### Calculated band gap and lattice parameter a of crystals of space group P4_2/mnm that contain fluorine

We report the band gap and lattice parameter a of 8 crystals of space group P4_2/mnm that contain fluorine. The values were obtained from PBE calculations in VASP.

\begin{tabular}{lrr}
\hline
crystal & band gap (eV) & a (Å) \\
\hline
MgF2 & 6.852 & 4.684 \\
ZnF2 & 3.440 & 4.803 \\
CdF2 & 2.882 & 5.210 \\
MnF2 & 2.262 & 4.934 \\
CoF2 & 0.546 & 4.729 \\
FeF2 & 0.378 & 4.725 \\
PdF2 & 0.000 & 4.925 \\
CrF2 & 0.000 & 4.666 \\
\hline
\end{tabular}

CdF2 shows the largest lattice parameter a, 5.210 Å. At the other end, CrF2 has the smallest lattice parameter a, 4.666 Å. No consistent trend connects the lattice parameter a with the band gap in this table. MgF2 and CrF2 match closely in lattice parameter a (4.684 Å, 4.666 Å) but not in band gap (6.852 eV, 0.000 eV).